## Table of calculated ionisation energy and band gap: films with (100) faces

The values in this table come from PBE calculations in GPAW 26.7.0 with local orbitals and cover the ionisation energy and band gap of 12 films with (100) faces. The crystal structures come from a prior relaxation with PBEsol.

```
crystal         crystal structure   film  ionisation energy (eV)  band gap (eV)
HfTiO4(100)                    C2  4.8 Å                    7.99            3.8
GeO2(100)                P4_12_12  9.9 Å                    8.05            3.3
SiGeO4(100)                Pmn2_1  5.6 Å                    7.69            2.9
TeO2(100)                P4_32_12  9.6 Å                    5.19            2.6
MgZnO2(100)                Pmn2_1  9.8 Å                    5.78            2.1
Al3SbAs2(100)                Imm2  4.1 Å                    5.27            1.8
MgZnHgTe3(100)               Imm2  6.7 Å                    5.09            1.4
ZrHfSe4(100)                I-4m2  5.3 Å                    5.73            0.8
Al4GaP5(100)                  I-4  4.3 Å                    5.58            0.7
Cu2GeSe3(100)                Imm2  4.0 Å                    4.38            0.6
VBS4(100)                     I-4  5.1 Å                    5.69            0.4
Ga3As2P(100)                 Imm2  5.9 Å                    5.05            0.3
```

Of all entries, HfTiO4(100) reaches the largest band gap (3.8 eV), while Ga3As2P(100) shows the smallest (0.3 eV). Ranking the crystals by band gap and by ionisation energy gives broadly similar orders, with a larger band gap usually meaning a higher ionisation energy. The tendency does not hold between TeO2(100) and ZrHfSe4(100): the band gap is 2.6 eV for TeO2(100) and 0.8 eV for ZrHfSe4(100), but the ionisation energy is 5.19 eV for TeO2(100) and 5.73 eV for ZrHfSe4(100), so TeO2(100) has the lower ionisation energy. MgZnHgTe3(100) and VBS4(100) also depart from the tendency: MgZnHgTe3(100) has the larger band gap (1.4 eV against 0.4 eV), yet its ionisation energy is lower (5.09 eV against 5.69 eV). The 5 crystals that contain oxygen have a mean band gap of 2.9 eV, the others a mean of 0.9 eV.